### Table of Debye temperature, density, Young's modulus and maximum zone-centre phonon frequency without LO shift for crystals of space group Pmmn

This table gives the Debye temperature, density, Young's modulus and maximum zone-centre phonon frequency without LO shift for 7 crystals of space group Pmmn. The values come from calculations with PET-MAD-S 1.6, done in UPET.

| crystal | elastic Debye temperature (K) | density (g/cm³) | Young's modulus (GPa) | max. phonon at Γ, no LO shift (cm⁻¹) |
|---|---|---|---|---|
| Au3Pb | 108.2 | 15.369 | 35 | 133.12 |
| Cu2AgSn | 232.0 | 9.355 | 77 | 186.94 |
| CaCdF4 | 371.6 | 4.784 | 89 | 396.19 |
| TiV | 380.4 | 5.429 | 115 | 249.54 |
| ScInN2 | 612.3 | 6.535 | 292 | 593.84 |
| ScTiN2 | 892.8 | 4.842 | 411 | 592.29 |
| HfTiC2 | 641.2 | 9.123 | 419 | 674.89 |

Of all crystals in the table, ScTiN2 has the highest Debye temperature, at 892.8 K. The lowest Debye temperature belongs to Au3Pb, at 108.2 K. The Young's modulus and the Debye temperature tend to rise together. Where the Young's modulus is higher, the Debye temperature is mostly higher too. HfTiC2 does not fit the pattern when set beside ScTiN2. Its Young's modulus is higher (419 GPa against 411 GPa). Its Debye temperature is lower (641.2 K against 892.8 K).